### Values of formation energy, density of states near the Fermi level and mean nearest-neighbour distance in crystals of space group P-6m2

The table below lists the formation energy, density of states near the Fermi level and mean nearest-neighbour distance of 15 crystals of space group P-6m2, all calculated with PW91 in VASP 6.6.1.

| crystal | formation energy (eV/atom) | DOS within 0.2 eV of the Fermi level (states/eV per atom) | mean nearest-neighbour distance (Å) |
|---|---|---|---|
| Na2TaZnO4 | -1.8941 | 0.1 | 2.0408 |
| Na2NbZnO4 | -1.8217 | 0.1 | 2.0499 |
| ZrHfN2 | -1.7602 | 0.3 | 2.2798 |
| HfTiN2 | -1.6828 | 0.3 | 2.1921 |
| Zr2HfTaN4 | -1.5841 | 0.4 | 2.2512 |
| Zr2TaNbN4 | -1.4066 | 0.4 | 2.2409 |
| Na2MnZnO4 | -1.3860 | 0.5 | 1.9646 |
| Zr2TaSbN4 | -0.8800 | 0.4 | 2.2622 |
| HfRuN2 | -0.2253 | 0.7 | 2.2273 |
| HfTiWC | -0.2225 | 1.0 | 2.3850 |
| HfTaWC | -0.1982 | 0.9 | 2.3874 |
| Mn6NiIr | -0.1345 | 0.8 | 2.4264 |
| MgAg4Ge | -0.0258 | 0.3 | 2.7420 |
| MgCo4Ge | 0.1048 | 1.6 | 2.4023 |
| KAgMo2C2 | 0.4595 | 0.6 | 2.3263 |

Crystals with a higher density of states near the Fermi level mostly show a higher formation energy too, although not every pair need follow this. One exception is given by Na2MnZnO4 and MgAg4Ge: the density of states near the Fermi level is higher for Na2MnZnO4 (0.5 states/eV per atom) than for MgAg4Ge (0.3 states/eV per atom), while the formation energy is lower for Na2MnZnO4 (-1.3860 eV/atom) than for MgAg4Ge (-0.0258 eV/atom). Another case runs against the tendency as well. Although the density of states near the Fermi level of HfTiWC (1.0 states/eV per atom) is higher than that of KAgMo2C2 (0.6 states/eV per atom), the formation energy of HfTiWC is lower than that of KAgMo2C2, with -0.2225 eV/atom against 0.4595 eV/atom.